## Results for films with (010) faces: surface energy and mean nearest-neighbour distance

In this round I calculated surface energy and mean nearest-neighbour distance for 19 films with (010) faces using the unnamed plane-wave code with r2SCAN, and I list the values here.

```
crystal          crystal structure    film  surface energy (J/m²)  mean nearest-neighbour distance (Å)
Sc4AlInN6(010)                C2/m   4.7 Å                   3.17                                 2.13
Ta3CN2(010)                     Cm   5.9 Å                   3.13                                 2.09
YScN2(010)                    C2/m   8.3 Å                   2.57                                 2.18
W2Si3Ge(010)                  Amm2   4.6 Å                   2.17                                 2.53
SiO2(010)                   Pna2_1  10.7 Å                   2.16                                 1.59
Zr3HfO8(010)                  Immm   3.5 Å                   2.16                                 2.05
Nb4As3P(010)                    Cm   6.8 Å                   2.15                                 2.55
Zr2SiC(010)                 Pmc2_1  10.1 Å                   2.10                                 2.35
NiPtSiGe(010)               Pmc2_1  11.9 Å                   1.94                                 2.35
Hf2TiC3(010)                  Cmmm  20.3 Å                   1.84                                 2.23
Cu4Pd(010)                    I4/m   5.5 Å                   1.73                                 2.51
TiPtSi2(010)                Pmc2_1   4.7 Å                   1.27                                 2.44
SrZnO2(010)                   Pnma   6.6 Å                   1.08                                 2.05
TiIrO4(010)                   Cmmm  12.9 Å                   1.05                                 1.94
ScTaO4(010)                   P2/c  11.3 Å                   1.04                                 1.93
SrW2O6(010)                   C2/m   8.8 Å                   1.00                                 1.92
MgGeP2(010)                 Pna2_1   8.2 Å                   0.69                                 2.33
Ba3MoO6(010)                  C2/m   6.0 Å                   0.58                                 2.11
ZnCd2Hg2S5(010)                 Cm   6.1 Å                   0.41                                 2.41
```

The mean nearest-neighbour distance ranges from 1.59 Å for SiO2(010) to 2.55 Å for Nb4As3P(010). I see no clear relation between surface energy and mean nearest-neighbour distance in this table. Zr3HfO8(010) and Nb4As3P(010) have nearly the same surface energy (2.16 J/m² and 2.15 J/m²), yet their mean nearest-neighbour distance differs clearly, at 2.05 Å against 2.55 Å.